In SIESTA 5.4.2, we ran AM05 calculations on 21 crystals that contain manganese. The table holds the resulting density of states near the Fermi level, maximum atomic spin moment and degree of spin polarisation near the Fermi level. Note the two steps: the structures were relaxed with PBEsol, and the properties were calculated afterwards with a different method. The mean atomic mass follows from the formula of each crystal, so it is not a calculated result.

| crystal | DOS within 0.2 eV of the Fermi level (states/eV per atom) | max. spin moment of an atom (μB) | mean atomic mass (u) | degree of spin polarisation (%) |
|---|---|---|---|---|
| MnPd2Pt2Ru3 (Pmmm) | 1.204 | 1.93 | 120.1 | 19.6 |
| MnFeCo3Pt3 (P4mm) | 1.142 | 2.87 | 109.1 | 4.6 |
| MnCo3Pd2Pt2 (Pmmm) | 1.537 | 2.76 | 104.3 | 26.8 |
| MnFe3Pd2Pt2 (Pmmm) | 1.136 | 3.20 | 103.2 | 42.4 |
| RbMnTe2 (I-4m2) | 0.399 | 4.08 | 98.9 | 100.0 |
| HfMnGa2 (Cmmm) | 0.620 | 2.54 | 93.2 | 3.1 |
| MnCoTe2 (Pmma) | 0.903 | 2.81 | 92.3 | 0.1 |
| MnFe2Ni5Pt2 (P4mm) | 1.309 | 3.11 | 85.0 | 33.3 |
| Mn2Ni5Pt (P4/mmm) | 1.179 | 3.25 | 74.8 | 16.1 |
| Mn5FeSn2 (Amm2) | 0.880 | 1.72 | 71.0 | 27.4 |
| MnSe (NiAs type) | 0.726 | 3.87 | 67.0 | 4.1 |
| Mn2PI (R-3m) | 0.759 | 2.65 | 66.9 | 32.8 |
| MnCo2Ni4Ru (Pmm2) | 1.405 | 2.82 | 63.6 | 6.2 |
| LaMnSi2 (Cmcm) | 0.475 | 1.88 | 62.5 | 23.5 |
| TiMnGa2 (Cmmm) | 0.659 | 2.40 | 60.6 | 4.4 |
| Mn3Ge (Cu3Au type) | 1.155 | 1.64 | 59.4 | 65.3 |
| MnFeCo3Ni3 (P4mm) | 1.282 | 2.58 | 58.0 | 4.0 |
| MnFeCo2Ni4 (Pmm2) | 1.121 | 2.76 | 57.9 | 1.7 |
| MnFe3Ni4 (P2/m) | 0.963 | 2.46 | 57.2 | 15.8 |
| Sr2MnBiO6 (Fm-3m) | 0.144 | 2.80 | 53.5 | 1.5 |
| Mn2SiGe (P2_1) | 0.755 | 1.08 | 52.6 | 32.7 |

The mean atomic mass and the degree of spin polarisation near the Fermi level vary here without any evident relation to each other. With 100.0 %, the degree of spin polarisation near the Fermi level of RbMnTe2 is the highest in this table. The degree of spin polarisation near the Fermi level of MnCoTe2, 0.1 %, is the lowest.